## Computed formation energy, mean nearest-neighbour distance and density of selected crystals that contain silicon

For 7 crystals that contain silicon, the formation energy, mean nearest-neighbour distance and density were calculated with VASP at the r2SCAN level. The results are given in the table.

```
crystal	structure	formation energy (eV/atom)	mean nearest-neighbour distance (Å)	density (g/cm³)
HfPdSi	Pnma	-0.99	2.561	10.8
Ti2WSi6	C222	-0.46	2.535	6.0
Nb3Si	Cu3Au type	-0.28	2.885	7.5
Ta3Pd8Si	P-6m2	-0.28	2.613	12.7
TiMoSiGe	P3m1	-0.28	2.569	6.6
SiSn3	R3m	0.12	2.670	5.1
ThSi2	fluorite	0.24	2.951	6.0
```

- The largest mean nearest-neighbour distance in the table is found for ThSi2 (2.951 Å), and the smallest for Ti2WSi6 (2.535 Å).
- The formation energy and the mean nearest-neighbour distance are found to rise together in most cases.
- Ti2WSi6 goes against this: its formation energy is higher than that of HfPdSi (-0.46 eV/atom against -0.99 eV/atom), yet its mean nearest-neighbour distance is smaller (2.535 Å against 2.561 Å).